Calculated degree of spin polarisation near the Fermi level, maximum atomic spin moment and Fermi velocity of crystals of the WC type

Listed below are the degree of spin polarisation near the Fermi level, maximum atomic spin moment and Fermi velocity of 9 crystals of the WC type, as calculated with PBE in FLEUR. The geometries come from an earlier relaxation with PBEsol.

| crystal | degree of spin polarisation (%) | max. spin moment of an atom (μB) | mean Fermi velocity (×10⁵ m/s) |
|---|---|---|---|
| TiAu | 5 | 0.5 | 2.3 |
| HfV | 48 | 1.0 | 2.4 |
| MgCo | 65 | 1.4 | 2.5 |
| CdCo | 74 | 1.6 | 2.5 |
| ZnCo | 63 | 1.4 | 2.7 |
| AgRu | 2 | 0.5 | 3.4 |
| FePd | 69 | 2.9 | 3.5 |
| CoPt | 63 | 1.9 | 3.8 |
| FeCu | 32 | 2.3 | 3.8 |

A higher Fermi velocity usually goes with a larger maximum atomic spin moment in this table, with some exceptions. For AgRu and MgCo the tendency is reversed: Fermi velocity 3.4 ×10⁵ m/s against 2.5 ×10⁵ m/s, maximum atomic spin moment 0.5 μB against 1.4 μB, so AgRu has the higher Fermi velocity but the smaller maximum atomic spin moment.